## Films that contain silver and their mean nearest-neighbour distance and ionisation energy

Calculations with PBE in VASP gave the mean nearest-neighbour distance and ionisation energy of 13 films that contain silver. The table shows the results.

```
crystal,crystal structure,film,mean nearest-neighbour distance (Å),ionisation energy (eV)
Tl2Ag2AsCl(100),Pmn2_1,6.9 Å,2.67,4.5
Na3Ag2F5(010),Immm,9.7 Å,2.38,5.0
K2TaAgS4(010),Fddd,13.5 Å,2.56,5.0
CuAgBr2(11-20),P3m1,4.2 Å,2.43,5.1
Na3Ag2Cl5(11-20),R-3m,6.1 Å,2.63,5.3
CuAgS2(010),P2_1/c,7.0 Å,2.28,5.3
AgPS3(110),C2/m,5.7 Å,2.12,5.7
ZnAg2SiSe4(100),I-4,12.0 Å,2.38,5.7
AlAgSeS(010),Cc,12.5 Å,2.37,5.8
AgGaS2(110),I-42d,6.1 Å,2.30,6.0
GaAgSe2(110),I-42d,4.3 Å,2.42,6.0
NaAg4Br5(100),C2/m,17.9 Å,2.79,6.0
CsAg2Cl3(001),–,"11 Å, Ag at the surface",2.91,7.0
```

The mean nearest-neighbour distance ranges from 2.12 Å for AgPS3(110) to 2.91 Å for CsAg2Cl3(001). There is no clear trend between the mean nearest-neighbour distance and the ionisation energy among these crystals.